We calculated the mean nearest-neighbour distance and density of 17 crystals of space group P4mm with PBEsol in VASP. The table collects the results. The mean atomic mass follows from the formula and is not a calculated result.

| crystal | mean nearest-neighbour distance (Å) | density (g/cm³) | mean atomic mass (u) |
|---|---|---|---|
| Al2CoNi | 2.3903 | 5.9 | 42.90 |
| BaSrTiSnO6 | 2.1407 | 6.2 | 48.75 |
| ScVMnCo | 2.4957 | 6.7 | 52.44 |
| YbZrS2F2 | 2.4203 | 7.1 | 61.07 |
| NiBiO3 | 1.9853 | 9.4 | 63.13 |
| YbWSnO6 | 1.9792 | 7.9 | 63.51 |
| AlGaFePd | 2.5005 | 8.4 | 64.74 |
| CdCoNiGe | 2.4988 | 9.5 | 75.67 |
| Cs2Mg2SbP | 3.0522 | 4.1 | 77.86 |
| Ga4NiCu4Pt | 2.5262 | 10.0 | 78.68 |
| LaLuCu2Te2O2 | 2.4409 | 8.1 | 91.02 |
| Fe2CoPt | 2.4973 | 12.5 | 91.43 |
| MnCo2Ni2Pt3 | 2.5292 | 14.7 | 109.43 |
| Co2Ni3Pt3 | 2.5050 | 14.8 | 109.90 |
| Co2Ni2PdPt3 | 2.6004 | 15.0 | 115.86 |
| ZnSn2Pb2Te5 | 3.0043 | 7.6 | 135.52 |
| Au8Sb3As | 2.7701 | 14.2 | 168.00 |

The mean nearest-neighbour distance ranges from 1.9792 Å for YbWSnO6 to 3.0522 Å for Cs2Mg2SbP. The crystals with a higher mean atomic mass mostly also have a larger mean nearest-neighbour distance.

Co2Ni3Pt3 runs against this tendency: its mean atomic mass is higher than that of Cs2Mg2SbP (109.90 u vs. 77.86 u), but its mean nearest-neighbour distance is smaller (2.5050 Å vs. 3.0522 Å). LaLuCu2Te2O2 and AlGaFePd also run counter to the trend, with mean atomic mass values of 91.02 u and 64.74 u but mean nearest-neighbour distance values of 2.4409 Å and 2.5005 Å, respectively, i.e., a higher mean atomic mass but a smaller mean nearest-neighbour distance for LaLuCu2Te2O2. For YbWSnO6 and AlGaFePd, the mean atomic mass is almost the same (63.51 u, 64.74 u), while the mean nearest-neighbour distance differs clearly (1.9792 Å, 2.5005 Å).